We report the elastic constant C12, shear modulus and volume per atom of 7 crystals that contain indium. Each value was calculated with LDA, as implemented in CP2K 2026.2.

```
crystal     structure  C12 (GPa)  shear modulus (GPa)  volume per atom (Å³)
InN       zinc blende        124                55.34                  15.3
AlInAsP          P3m1         50                35.93                  23.6
ScZnInO4          R3m        169                56.09                  12.3
InAlN2           R-3m        141               139.66                  10.2
In3SbAs2        I-4m2         27                25.53                  29.6
GaIn3H12         R-3m         14                23.49                  15.2
InSe            P-6m2         24                15.41                  28.2
```

Crystals with a higher elastic constant C12 tend to have a higher shear modulus as well. Compared with InAlN2, ScZnInO4 has a higher elastic constant C12 (169 GPa against 141 GPa) but a lower shear modulus (56.09 GPa against 139.66 GPa), contrary to the trend.